## Comparing maximum atomic spin moment and maximum gap near the Fermi level across point defects in crystals that contain magnesium

The table gives calculated values for 13 point defects in crystals that contain magnesium. It shows the maximum atomic spin moment and maximum gap near the Fermi level. We used PBEsol in SIESTA 5.4.2 for all of them.

| crystal | crystal structure | defect | max. spin moment of an atom (μB) | max. gap near the Fermi level (eV) |
|---|---|---|---|---|
| Mg3CdF8 | Cmmm | Mg vacancy (site 1 of 2), cell of 23 atoms | 0.270 | 5.13 |
| MgF2 | rutile | 6.25% O, −2.4% biaxial strain in the (001) plane | 0.857 | 4.78 |
| MgZnAl4O8 | F-43m | Al vacancy, cell of 27 atoms | 0.469 | 3.77 |
| Mg3ZnO4 | C2/m | Zn vacancy, cell of 31 atoms | 0.160 | 3.64 |
| Mg3ZnF8 | Pmmm | Ag-doped, cell of 36 atoms | 0.561 | 3.61 |
| MgZnSi2O6 | R3 | Ga-doped, cell of 40 atoms | 0.404 | 3.49 |
| Mg2SiO4 | P-3m1 | N-doped, cell of 42 atoms | 0.758 | 3.20 |
| MgZnGe2O6 | R3 | Zn vacancy, cell of 39 atoms | 0.261 | 3.10 |
| MgAlGaO4 | R3m | Mg-on-Al antisite, cell of 28 atoms | 0.125 | 2.94 |
| Mg5Zn2O7 | R-3m | 20% Li | 0.366 | 2.88 |
| Mg2ZnO3 | Cc | Zn vacancy, cell of 35 atoms | 0.421 | 2.37 |
| Mg4Te3Se | P-4m2 | As-doped, cell of 32 atoms | 0.549 | 1.78 |
| Mg2SiSnO6 | R3 | Au-doped, cell of 40 atoms | 0.480 | 1.12 |

The maximum gap near the Fermi level does not tell us much about the maximum atomic spin moment in this table. There is no clear pattern. In the table, the maximum atomic spin moment ranges from 0.125 μB for the Mg-on-Al antisite in MgAlGaO4 to 0.857 μB for MgF2 with 6.25% O. So MgF2 with 6.25% O has the largest maximum atomic spin moment and the Mg-on-Al antisite in MgAlGaO4 the smallest maximum atomic spin moment.